Below are 17 crystals that contain sodium with their band gaps. The values come from calculations with PBE, run in ABINIT 10.8.3. The mean atomic mass is not a calculated result. It follows from the formula.

```
crystal      structure  mean atomic mass (u)  band gap (eV)
KNa2ScF6         Fm-3m                    24            5.1
Na2MoO4         spinel                    29            4.4
NaBr         rock salt                    51            4.0
Na3LiC2O6           Cm                    16            3.9
KNa3H4           Pm-3m                    14            2.9
Na2TaNbO6           R3                    42            2.8
NaNbO3             R3m                    33            2.5
KNaTe2H2            Pm                    53            2.1
Na2ZrMoO6           R3                    33            2.1
NaLiO           I4/mmm                    15            1.6
Na2LiRh3O6        C2/m                    38            1.2
Cs3Na3Br2O2       Fmmm                    66            1.0
Na2AuP            Cmcm                    68            0.3
NaAuCl2           P3m1                    73            0.3
BaNaGaIn2P4      P-42m                    65            0.0
Na2Pb7           P-3m1                   166            0.0
NaInO           P4/mmm                    51            0.0
```

Mean band gap of the 3 crystals that contain potassium: 3.4 eV. Mean band gap of the others: 1.7 eV. Crystals with a larger band gap mostly have a lower mean atomic mass. Compare NaBr and NaLiO. NaBr has a larger band gap, 4.0 eV against 1.6 eV. Yet its mean atomic mass is higher, 51 u against 15 u.